# Films that contain silicon: work function and surface energy

Calculations with r2SCAN in GPAW provide the work function and surface energy of the 8 films that contain silicon shown in the table below.

```
crystal       crystal structure    film  work function (eV)  surface energy (J/m²)
SrSi2(001)               P4_332   4.9 Å                3.33                  0.893
ZrHfSi2(110)             P4/mmm   5.3 Å                4.58                  1.143
PtSi(010)                  Pnma   7.2 Å                4.93                  1.568
SiC(100)                   Pmma   7.5 Å                4.65                  1.804
HfPtSi2(010)             Pmn2_1  17.1 Å                3.81                  1.850
CrSi2(0001)              P6_422  10.5 Å                4.19                  1.976
NbWSi4(100)                Cmmm   9.1 Å                4.14                  2.229
CoNiSi2(010)             Pmc2_1  17.3 Å                4.15                  3.247
```

The table offers no clear connection between the surface energy of a crystal and its work function. Of the crystals listed, PtSi(010) has the largest work function, at 4.93 eV, and SrSi2(001) the smallest work function, at 3.33 eV.